## A computational survey of maximum zone-centre phonon frequency without LO shift, minimum optical phonon frequency, elastic constant C12 and density in crystals that contain aluminium

I calculated the maximum zone-centre phonon frequency without LO shift, minimum optical phonon frequency, elastic constant C12 and density of 14 crystals that contain aluminium with MACE-MPA-0 in MACE and list the results in the table below.

```
crystal,"max. phonon at Γ, no LO shift (cm⁻¹)",min. optical phonon at Γ (cm⁻¹),C12 (GPa),density (g/cm³)
AlCu2W (Heusler),261.00,162,190.72,10.456
AlCoNiCu (F-43m),297.70,164,162.65,7.439
ScAl2Ga5O12 (R3),683.99,127,161.45,5.367
Al6Ni5Rh (P4/mmm),359.16,73,148.54,6.294
TiAl2PbO6 (P4/mmm),873.40,-334,144.76,6.475
Al2SiSnO6 (R3),758.24,122,142.58,4.827
AlNiRu (P3m1),335.46,117,142.40,7.989
AlIn3O6 (R3),606.70,128,138.77,6.522
AlInO3 (cubic perovskite),681.60,-166,99.77,6.052
AlCuC2O6 (R-3),1355.17,87,76.71,3.589
AlGaSe3 (R-3),267.66,40,73.35,5.044
YAlN2 (P4/mmm),567.90,-346,68.71,4.855
Sc4AlGaAs6 (P3m1),316.48,25,46.57,3.678
NaAlH4 (I-4m2),1806.27,-273,23.70,1.268
```

I find the highest elastic constant C12 for AlCu2W and the lowest for NaAlH4, at 190.72 GPa and 23.70 GPa respectively. Crystals with a higher density tend to have a higher elastic constant C12 as well. An exception is found for AlNiRu and ScAl2Ga5O12: the density of AlNiRu is higher (7.989 g/cm³ against 5.367 g/cm³), yet its elastic constant C12 is lower (142.40 GPa against 161.45 GPa). I find another exception in AlInO3 and Al2SiSnO6. With 6.052 g/cm³ against 4.827 g/cm³, AlInO3 has the higher density, but its elastic constant C12 is lower than that of Al2SiSnO6, at 99.77 GPa compared with 142.58 GPa. Al2SiSnO6 and YAlN2 have nearly the same density (4.827 g/cm³ and 4.855 g/cm³) but clearly different elastic constants C12 (142.58 GPa and 68.71 GPa). Negative entries in the table denote imaginary phonon frequencies, and where I find one, the structure is not stable in this form.